Effective electron mass, energy above the bulk and band gap for a set of sheets that contain bromine

The table lists the effective electron mass, energy above the bulk and band gap of 6 sheets that contain bromine, as calculated with PBE+D3(BJ) in VASP.

| crystal | form | electron mass (mₑ) | energy above the bulk (J/m²) | band gap (eV) |
|---|---|---|---|---|
| NbSe2Br2 | 2 layers | 1.805 | 0.31 | 0.95 |
| ZrAsBr | 2 layers | 1.423 | 0.44 | 0.98 |
| Cd3HgBr3Cl5 | single layer | 0.755 | 0.19 | 2.70 |
| AuBr | 5 layers | 0.618 | 0.31 | 1.55 |
| MoTe4Br | single layer | 0.391 | 0.41 | 1.03 |
| ZrHf2TiBr4N4 | 2 layers | 0.336 | 0.27 | 1.11 |

The band gap ranges from 0.95 eV for NbSe2Br2 to 2.70 eV for Cd3HgBr3Cl5. Crystals with a larger band gap tend to have a lower energy above the bulk. One departure is seen for MoTe4Br, whose band gap of 1.03 eV is larger than the 0.95 eV of NbSe2Br2, while its energy above the bulk of 0.41 J/m² is higher than the 0.31 J/m² of NbSe2Br2.